## The minimum direct gaps of crystals of two elements

For 15 crystals of two elements, the table gives the minimum direct gaps. These are calculated values, obtained with LAK in VASP. The structures used here come from an earlier relaxation with PBE+D3(BJ). The mean atomic mass is not a result of the calculations. It follows directly from the formula.

```
crystal            minimum direct gap (eV)  mean atomic mass (u)
HgSe (P3_221)                        1.091                 139.8
Sb2Se3 (Pnma)                        1.195                  96.1
Al2Se3 (P-3m1)                       1.596                  58.2
MoSe2 (P6_3/mmc)                     1.622                  84.6
HfSe2 (Pca2_1)                       1.630                 112.1
SnSe2 (CdI2 type)                    1.648                  92.2
GaSe (P-6m2)                         1.660                  74.3
GaSe (P6_3/mmc)                      1.716                  74.3
MoS2 (R3m)                           1.933                  53.4
P2Se3 (P2_1/c)                       2.111                  59.8
SnO (Pmn2_1)                         2.297                  67.4
V2O5 (Cmcm)                          2.724                  26.0
PbI2 (R-3m)                          2.729                 153.7
BiI3 (R-3)                           2.831                 147.4
CdCl2 (R-3m)                         4.505                  61.1
```

We see no clear trend linking the minimum direct gap to the mean atomic mass in this set. A similar minimum direct gap does not mean a similar mean atomic mass. For V2O5 and PbI2 the minimum direct gap is 2.724 eV and 2.729 eV, but the mean atomic mass is 26.0 u and 153.7 u.